**Computed maximum zone-centre phonon frequency without LO shift, volume per atom and minimum optical phonon frequency of crystals that contain potassium**

I calculated the maximum zone-centre phonon frequency without LO shift, volume per atom and minimum optical phonon frequency of 10 crystals that contain potassium with PET-OMat-S in UPET, and the results are in the table below.

| crystal | structure | max. phonon at Γ, no LO shift (cm⁻¹) | volume per atom (Å³) | min. optical phonon at Γ (cm⁻¹) |
|---|---|---|---|---|
| K2AuPCl6 | Fm-3m | 235.52 | 26.4 | -39 |
| KHfAsCl2 | P-6m2 | 268.87 | 30.6 | 67 |
| KGdCr2O6 | P4/mmm | 603.20 | 11.4 | -55 |
| K2Li8NbVO10 | P1 | 804.18 | 11.1 | 85 |
| KLiS2 | P3m1 | 454.71 | 24.7 | -103 |
| K2SnPbCl6 | P4/mmm | 236.84 | 36.0 | -63 |
| KNaH2S2 | Pm | 2576.88 | 21.6 | 50 |
| KBeSb | P6_3mc | 480.79 | 31.2 | -27 |
| KNaNiF4 | I4mm | 458.98 | 14.5 | -66 |
| KScTi2O6 | P4/mmm | 813.75 | 11.6 | -253 |

Looking down the columns, the crystals with the larger volume per atom usually have the lower maximum zone-centre phonon frequency without LO shift. This does not hold for KNaH2S2 and KGdCr2O6. Although KNaH2S2 has a larger volume per atom, 21.6 Å³ against 11.4 Å³, its maximum zone-centre phonon frequency without LO shift of 2576.88 cm⁻¹ is higher than the 603.20 cm⁻¹ of KGdCr2O6. Of KBeSb and K2AuPCl6, KBeSb has the larger volume per atom, 31.2 Å³ to 26.4 Å³, and still its maximum zone-centre phonon frequency without LO shift (480.79 cm⁻¹) is higher than that of K2AuPCl6 (235.52 cm⁻¹). So this pair breaks the tendency too. The 3 crystals that contain oxygen have a mean volume per atom of 11.4 Å³, the others one of 26.4 Å³. K2SnPbCl6 has the largest volume per atom in the table, 36.0 Å³, and K2Li8NbVO10 the smallest, 11.1 Å³. You will see some negative values among the phonon frequencies. These are how imaginary frequencies are written here, and an imaginary frequency tells us the structure is not stable as given.